**Values of change in volume per atom, substitution energy and density of states near the Fermi level calculated for point defects in crystals that contain tungsten**

For 7 point defects in crystals that contain tungsten, the change in volume per atom, substitution energy and density of states near the Fermi level were calculated with PBE+D3(BJ). The calculations were performed with VASP 6.6.1, and the results are collected in the table.

| crystal | crystal structure | defect | change in volume (%) | substitution energy (eV) | DOS within 0.4 eV of the Fermi level (states/eV per atom) |
|---|---|---|---|---|---|
| VW2MoS8 | Pmm2 | Sb-doped, cell of 24 atoms | 4.0 | 5.34 | 0.371 |
| TaNbW2S8 | Pmm2 | Sb-doped, cell of 24 atoms | 4.0 | 4.05 | 0.363 |
| NbW2MoSe8 | Pmm2 | Ga-doped, cell of 24 atoms | 2.1 | 2.88 | 0.333 |
| TaWS4 | P-6m2 | V-doped, +1% biaxial strain in the (0001) plane, cell of 24 atoms | −0.5 | 0.57 | 0.306 |
| NbWS4 | P-6m2 | N-doped, cell of 24 atoms | −0.7 | 1.90 | 0.407 |
| NbWSe2S2 | P-6m2 | F-doped, cell of 24 atoms | −1.1 | −1.89 | 0.343 |
| TiWTe2S2 | P-6m2 | As-doped, cell of 24 atoms | −1.4 | 0.20 | 0.460 |

The substitution energy ranges from −1.89 eV for F-doped NbWSe2S2 to 5.34 eV for Sb-doped VW2MoS8. The changes in volume per atom and substitution energies in the table are broadly correlated: crystals with a larger change in volume per atom mostly show a higher substitution energy. Counter to this tendency, the substitution energy of V-doped TaWS4 (0.57 eV) is lower than that of N-doped NbWS4 (1.90 eV), even though the change in volume per atom of V-doped TaWS4 is larger (−0.5 % vs −0.7 %). Defect energies are reported for neutral defects, with atoms exchanged with the pure elements.